**Calculated shear modulus and longitudinal speed of sound of crystals that contain cadmium**

For 16 crystals that contain cadmium, the following table gives the shear modulus and longitudinal speed of sound. All values were calculated with SevenNet-0, using SevenNet.

\begin{tabular}{lrrr}
\hline
crystal & structure & shear modulus (GPa) & longitudinal speed of sound (km/s) \\
\hline
ZnCd3Te4 & P-43m & 11 & 3.003 \\
ZnCd3Te2Se2 & Cmm2 & 12 & 3.245 \\
ZnCd2HgSe4 & P3m1 & 13 & 3.282 \\
ZnCd2TeSe2 & Imm2 & 13 & 3.363 \\
Cd3Se2S & I-4m2 & 14 & 3.589 \\
MnCdSeS & Cm & 12 & 3.791 \\
Li2CdSnS4 & I-42m & 15 & 4.025 \\
Cd2SeSO8 & Pm & 20 & 4.127 \\
La2CdS4 & spinel & 18 & 4.167 \\
In2Cd3SnO8 & Cm & 25 & 4.574 \\
CdSiP2 & I-42d & 24 & 5.094 \\
Be4CdCu & F-43m & 37 & 5.746 \\
CaMgCdO3 & C2/m & 34 & 5.836 \\
Cd2SiGeN4 & Pc & 69 & 6.327 \\
V3CdN & Pm-3m & 62 & 6.343 \\
Mg5Cd2O7 & C2/m & 66 & 6.801 \\
\hline
\end{tabular}

Of all the crystals listed, Cd2SiGeN4 has the highest shear modulus (69 GPa) and ZnCd3Te4 the lowest (11 GPa). There is a tendency for longitudinal speed of sound and shear modulus to go together: a higher longitudinal speed of sound generally comes with a higher shear modulus. Compare MnCdSeS with ZnCd2HgSe4. The longitudinal speed of sound of MnCdSeS is 3.791 km/s, that of ZnCd2HgSe4 3.282 km/s, and yet the shear modulus of MnCdSeS (12 GPa) is lower than that of ZnCd2HgSe4 (13 GPa).